Computed band gaps for crystals of space group I-4

I ran HSE06 calculations in VASP 6.6.1 for 14 crystals of space group I-4, and the table below gives the band gaps that came out of them. I should add that the structures used here had already been relaxed with r2SCAN. I included the mean atomic mass, though it comes from the formula alone and not from the calculations.

| crystal | mean atomic mass (u) | band gap (eV) |
|---|---|---|
| Zn2SiGeAs4 | 66.4 | 1.4 |
| HfSnS4 | 70.9 | 2.5 |
| BaMgZrHfO6 | 52.7 | 5.4 |
| Zn2SiSnSb4 | 95.6 | 0.9 |
| Al4SeC2S | 30.4 | 2.3 |
| ZrGe5Pb4 | 128.3 | 0.6 |
| AlGaIn2N4 | 47.8 | 2.1 |
| BaZrHfPbO6 | 71.0 | 4.6 |
| ScTlAg2S4 | 74.2 | 1.9 |
| BaZrHfSnO6 | 62.2 | 3.7 |
| Al4GaSb5 | 78.6 | 1.7 |
| CdAg2SiTe4 | 108.3 | 1.4 |
| ZnIn2Se4 | 87.3 | 1.9 |
| BeCd4Se5 | 85.4 | 2.0 |

The band gap and the mean atomic mass broadly run against each other here, so that a larger band gap usually comes with a lower mean atomic mass. Not every pair fits, though. BeCd4Se5 has a band gap of 2.0 eV and Zn2SiGeAs4 one of 1.4 eV, so BeCd4Se5 is the one with the larger band gap, and still its mean atomic mass of 85.4 u is higher than the 66.4 u of Zn2SiGeAs4. BaZrHfPbO6 and AlGaIn2N4 go against it too, since BaZrHfPbO6 has the larger band gap (4.6 eV against 2.1 eV) and yet its mean atomic mass is higher than that of AlGaIn2N4 (71.0 u against 47.8 u). The mean band gap is 4.6 eV for the 3 crystals that contain barium and 1.7 eV for all the others.